This page collects calculated formation energy and mean nearest-neighbour distance for 9 crystals that contain sodium. The calculations used MACE-MPA-0 as implemented in MACE 0.3.16.

| crystal | formation energy (eV/atom) | mean nearest-neighbour distance (Å) |
|---|---|---|
| Na4SrCO (P-6m2) | 0.095 | 2.456 |
| NaW2S4 (P2/m) | −0.633 | 2.493 |
| NaBiS2 (R-3m) | −0.765 | 2.878 |
| NaSr2AsCl2 (P-6m2) | −1.683 | 3.043 |
| NaGaO2 (Pna2_1) | −2.011 | 1.980 |
| Na2La2SeO3 (Imm2) | −2.452 | 2.441 |
| NaZr2InO6 (P4/mmm) | −2.469 | 2.237 |
| NaYO2 (R-3m) | −2.915 | 2.370 |
| NaLaHf2O6 (I-42m) | −3.429 | 2.176 |

The highest formation energy in the table belongs to Na4SrCO (0.095 eV/atom), the lowest to NaLaHf2O6 (−3.429 eV/atom). Crystals with a larger mean nearest-neighbour distance mostly have a higher formation energy as well.

The tendency does not hold for NaSr2AsCl2 and Na4SrCO. With a mean nearest-neighbour distance of 3.043 Å against 2.456 Å, NaSr2AsCl2 still has a formation energy of −1.683 eV/atom, which is lower than the 0.095 eV/atom of Na4SrCO. With a mean nearest-neighbour distance of 2.456 Å for Na4SrCO and 2.441 Å for Na2La2SeO3, the two are close in mean nearest-neighbour distance, yet their formation energies differ clearly: 0.095 eV/atom against −2.452 eV/atom. The 6 crystals that contain oxygen have a mean formation energy of −2.197 eV/atom, the others one of −1.027 eV/atom.